# Sheets that contain niobium: work function and density of states near the Fermi level

SIESTA 5.4.2 calculations at the vdW-DF-C09 level gave the work function and density of states near the Fermi level of the 7 sheets that contain niobium listed here. Before these calculations, each structure was relaxed with PBE+D3(BJ).

| crystal | form | work function (eV) | DOS within 0.2 eV of the Fermi level (states/eV per atom) |
|---|---|---|---|
| ScNbSe2S2 | 2 layers | 5.84 | 0.18 |
| Nb2CS2 | 2 layers | 5.56 | 0.30 |
| NbWMoS6 | single layer | 6.00 | 0.36 |
| NbMoS4 | 2 layers | 6.20 | 0.50 |
| NbWSeS3 | 2 layers | 5.96 | 0.56 |
| NbS2 | 4 layers | 6.19 | 0.86 |
| NbSe2 | 4 layers | 5.76 | 0.92 |

The density of states near the Fermi level ranges from 0.18 states/eV per atom for ScNbSe2S2 to 0.92 states/eV per atom for NbSe2. Density of states near the Fermi level and work function show no clear relation in this table.